For 9 films that contain tantalum, the work function and density of states near the Fermi level given below were calculated with PBEsol in VASP. Before these calculations, the geometries were relaxed with PBE.

```
crystal	crystal structure	film	work function (eV)	DOS within 0.2 eV of the Fermi level (states/eV per atom)
Hf5Ta2Nb3C10(11-20)	–	8 Å, Ta at the surface	3.795	0.298
Ti3Ta2NbC6(100)	C2/m	9.3 Å	4.073	0.433
TiTaO4(100)	I-4m2	7.9 Å	3.687	0.448
Ta2AsP(010)	Imm2	6.8 Å	4.785	0.511
TaNbC2(11-20)	P-6m2	9.2 Å	3.996	0.568
Ta2Ga3(100)	–	10 Å, Ga at the surface	4.276	0.581
TaSi2(0001)	P6_222	11.0 Å	4.277	0.736
TaW(010)	Cmmm	9.3 Å	4.840	0.806
TaNb3(110)	Fm-3m	7.0 Å	4.752	1.403
```

Ordered by work function, the crystals fall roughly into the same order of density of states near the Fermi level. Ta2AsP(010) is an exception: its work function is larger than that of Ta2Ga3(100) (4.785 eV against 4.276 eV), yet its density of states near the Fermi level is lower (0.511 states/eV per atom against 0.581 states/eV per atom).

With a work function of 4.785 eV, Ta2AsP(010) nearly matches TaNb3(110) at 4.752 eV, yet the density of states near the Fermi level differs markedly, 0.511 states/eV per atom against 1.403 states/eV per atom. Crystals that contain carbon, 3 in number, average 0.433 states/eV per atom in density of states near the Fermi level, while the remainder average 0.748 states/eV per atom.